Crystals that contain indium: elastic constant C44 and volume per atom

For 8 crystals that contain indium, elastic constant C44 and volume per atom were calculated with the unnamed plane-wave code at the PBEsol level, and the results are collected below. As for the mean atomic mass, it is given by the formula rather than computed.

```
crystal     structure  mean atomic mass (u)  C44 (GPa)  volume per atom (Å³)
Al2GaInO6       P-6m2                    33       75.1                 10.88
InBP2           P-4m2                    47       69.1                 17.52
GaInS3            R-3                    56       21.6                 19.90
YSc2InAs4      I4/mmm                    74       31.2                 21.85
GaIn5SbAs5       P3m1                    95       21.0                 28.30
AlGa3InSb5        R3m                    96       24.4                 29.87
In3Co        P6_3/mmc                   101        3.9                 22.99
AlIn4Sb5          R3m                   110       19.4                 33.49
```

For elastic constant C44, the range runs from 3.9 GPa for In3Co up to 75.1 GPa for Al2GaInO6. With some exceptions, the crystals whose mean atomic mass is higher show a lower elastic constant C44. Against this trend, YSc2InAs4 has a higher mean atomic mass than GaInS3 (74 u and 56 u), but its elastic constant C44 of 31.2 GPa is higher than the 21.6 GPa of GaInS3.